Computed values of the elastic constant C13, shear modulus, longitudinal speed of sound and elastic constant C44 are given for 8 crystals that contain vanadium. We used PET-MAD-S 1.6 within UPET.

| crystal | C13 (GPa) | shear modulus (GPa) | longitudinal speed of sound (km/s) | C44 (GPa) |
|---|---|---|---|---|
| V3Pd2 (I4/mmm) | 140.3 | 54.1 | 5.233 | 66 |
| VWCS (R3m) | 151.7 | 70.0 | 5.396 | 91 |
| Ta2VN3 (P-6m2) | 107.2 | 235.2 | 7.016 | 219 |
| Zr4VC5 (R-3m) | 110.5 | 159.3 | 8.162 | 170 |
| Ta3VC2 (P3m1) | 144.3 | 114.9 | 5.429 | 82 |
| VWCN (R3m) | 188.3 | 118.2 | 6.214 | 122 |
| ScV2IN2 (P-6m2) | 66.5 | 70.3 | 6.266 | 48 |
| Ti3Nb2V2N7 (R3m) | 221.6 | 128.2 | 8.229 | 177 |

- Ti3Nb2V2N7 has the highest longitudinal speed of sound in the table, at 8.229 km/s. V3Pd2 has the lowest, at 5.233 km/s.
- We observe a positive trend between the longitudinal speed of sound and the shear modulus. Exceptions may occur.
- Compare Ti3Nb2V2N7 with Ta2VN3. The longitudinal speed of sound is higher for Ti3Nb2V2N7 (8.229 km/s against 7.016 km/s). The shear modulus is lower for Ti3Nb2V2N7 (128.2 GPa against 235.2 GPa).